Computed electron affinity, band gap and ionisation energy for sheets that contain sulfur

The table lists the calculated electron affinity, band gap and ionisation energy of 9 sheets that contain sulfur, obtained at the MS2 level with GPAW. The structures used here had first been relaxed with PBE+D3(BJ).

```
crystal                          form  electron affinity (eV)  band gap (eV)  ionisation energy (eV)
HfS2                         2 layers                    5.23            1.4                     6.6
MoS2     turned 180°, S over a hollow                    4.35            1.3                     5.6
Al2SeS                   single layer                    3.95            2.4                     6.4
WS2                      single layer                    3.87            2.0                     5.8
SnS2      parallel, S over a deeper S                    5.09            1.9                     7.0
GaS            turned 180°, S over Ga                    3.91            2.3                     6.2
Sb2S3                        2 layers                    5.10            0.6                     5.7
InS      turned 180°, S over a hollow                    4.59            1.7                     6.3
PtS2                         4 layers                    4.83            0.6                     5.4
```

SnS2 and Sb2S3 had nearly the same electron affinity, 5.09 eV and 5.10 eV, but clearly different band gaps: 1.9 eV and 0.6 eV. Broadly, the crystals with the larger electron affinities were those with the smaller band gaps. Not every pair followed this tendency. SnS2 had the larger electron affinity (5.09 eV against 4.35 eV for MoS2), yet its band gap was larger: 1.9 eV against 1.3 eV.